This page collects volume per atom, formation energy and band gap for 11 crystals that contain cadmium. All values come from LDA calculations in Quantum ESPRESSO 7.5.

```
crystal            volume per atom (Å³)  formation energy (eV/atom)  band gap (eV)
Ga5CdP4 (R3m)                      20.7                      -0.220           0.00
Zn2CdS3 (P3m1)                     20.3                      -0.795           1.37
Cd2Sn2Se3S (R3m)                   22.9                      -0.461           0.00
CdTe2 (Pa-3)                       29.2                      -0.152           0.21
CdNi4HgO8 (F-43m)                  10.5                      -0.991           0.00
MnCdTe2 (P-3m1)                    23.9                       0.042           0.00
CaCdNi4O8 (F-43m)                  10.5                      -1.379           0.00
ZnCd2Te3 (I-4m2)                   30.9                      -0.343           0.73
ZnCdHgSe3 (P3m1)                   25.5                      -0.428           0.00
CdSe (NiAs type)                   22.0                      -0.413           0.00
CdS (WC type)                      19.6                      -0.385           0.00
```

Ga5CdP4 and Zn2CdS3 show that a similar volume per atom (20.7 Å³ and 20.3 Å³) can go with clearly different formation energies (-0.220 eV/atom and -0.795 eV/atom). As a rule, where the volume per atom is larger, the formation energy is higher too. Compare ZnCdHgSe3 with Ga5CdP4: ZnCdHgSe3 has the larger volume per atom, 25.5 Å³ against 20.7 Å³, while its formation energy of -0.428 eV/atom is lower than the -0.220 eV/atom of Ga5CdP4. Cd2Sn2Se3S and CdS likewise go against it. With 22.9 Å³, Cd2Sn2Se3S has a larger volume per atom than CdS with 19.6 Å³, yet the formation energy of Cd2Sn2Se3S (-0.461 eV/atom) is lower than that of CdS (-0.385 eV/atom). Averaging the volume per atom gives 28.0 Å³ over the 3 crystals that contain tellurium and 19.0 Å³ over the others.